The table lists band gap, Young's modulus and transverse speed of sound for 8 crystals that contain chlorine. All values were calculated with PBEsol in Quantum ESPRESSO.

```
crystal              band gap (eV)  Young's modulus (GPa)  transverse speed of sound (km/s)
AlCl3 (R-3c)                 3.340                  80.35                             3.512
NaLi3Cl4 (Pm-3m)             5.795                  51.02                             3.090
Li3AgCl4 (Pm-3m)             1.526                  44.33                             2.323
Li2AgCl3 (Immm)              2.498                  41.53                             2.109
KHCl2 (I4/mcm)               5.486                  22.11                             2.081
BaNa4S2Cl2 (P4/mmm)          2.243                  19.19                             1.764
Ag2BrCl (P4/mmm)             0.394                  26.72                             1.217
AgCl (zinc blende)           1.038                   6.85                             0.707
```

As a rule, a higher transverse speed of sound comes with a larger band gap. The rule is not strict. Li3AgCl4 and KHCl2 are one exception. The transverse speed of sound of Li3AgCl4 is higher (2.323 km/s against 2.081 km/s). But its band gap is smaller (1.526 eV against 5.486 eV). NaLi3Cl4 has the largest band gap, at 5.795 eV. Ag2BrCl has the smallest, at 0.394 eV.